# Table of bulk modulus and Poisson's ratio for crystals of space group P4/nmm

We calculate the bulk modulus and Poisson's ratio of 13 crystals of space group P4/nmm with PBEsol, using VASP, and collect the results in the table below.

| crystal | bulk modulus (GPa) | Poisson's ratio |
|---|---|---|
| Cr4AlGa | 206 | 0.2796 |
| CoCu | 190 | 0.3212 |
| LaVBN | 154 | 0.3088 |
| HfTiSi | 149 | 0.2980 |
| CaHfN2 | 128 | 0.3983 |
| CaHF | 63 | 0.2527 |
| NaFeAs | 52 | 0.2261 |
| CaMgSi | 51 | 0.2099 |
| LiMnAs | 45 | 0.2061 |
| NaMgBi | 26 | 0.2699 |
| KMgBi | 22 | 0.2425 |
| RbMgBi | 20 | 0.2369 |
| CsMgBi | 17 | 0.2358 |

The Poisson's ratio is highest for CaHfN2, at 0.3983, and lowest for LiMnAs, at 0.2061. In general, a higher Poisson's ratio goes with a higher bulk modulus in this table. The tendency breaks for CaHfN2 and Cr4AlGa. With 0.3983 against 0.2796, the Poisson's ratio of CaHfN2 is higher, yet its bulk modulus (128 GPa) is lower than that of Cr4AlGa (206 GPa). Take the series NaMgBi 0.2699, KMgBi 0.2425, RbMgBi 0.2369, CsMgBi 0.2358: one element moves down its group, and the Poisson's ratio goes down at every step. If you average the Poisson's ratio over the 5 crystals that contain magnesium, you get 0.2390. For the remaining crystals you get 0.2863.